The densities of states near the Fermi level given here for 11 crystals that contain indium are calculated values (r2SCAN+D4, VASP). Atomic positions and cell parameters were taken from earlier relaxations with PBEsol. Mean atomic masses were computed from the formula of each crystal and are not results of the calculations.

| crystal | structure | mean atomic mass (u) | DOS within 0.2 eV of the Fermi level (states/eV per atom) |
|---|---|---|---|
| InAuSb2 | P3m1 | 138.8 | 0.52 |
| AlInSbAs | R3m | 84.6 | 0.41 |
| InSb | Immm | 118.3 | 0.36 |
| In2SbN | P3m1 | 91.4 | 0.33 |
| In3Cu3Ag4 | Amm2 | 96.7 | 0.26 |
| Ga2InSbN2 | Imm2 | 67.3 | 0.17 |
| In2AsN | P3m1 | 79.6 | 0.16 |
| GaInSbP | P3m1 | 84.3 | 0.13 |
| In2PN | P3m1 | 68.7 | 0.10 |
| GaIn2SbAs2 | P3m1 | 95.2 | 0.05 |
| InCuH2O2 | C2 | 35.4 | 0.03 |

With some exceptions, the crystals with a higher density of states near the Fermi level are also those with a higher mean atomic mass. Although the density of states near the Fermi level of Ga2InSbN2 (0.17 states/eV per atom) is higher than that of GaIn2SbAs2 (0.05 states/eV per atom), the mean atomic mass of Ga2InSbN2 (67.3 u) is lower than that of GaIn2SbAs2 (95.2 u). Averaged over the 3 crystals that contain gallium, the density of states near the Fermi level is 0.12 states/eV per atom, while the other crystals give a mean of 0.27 states/eV per atom.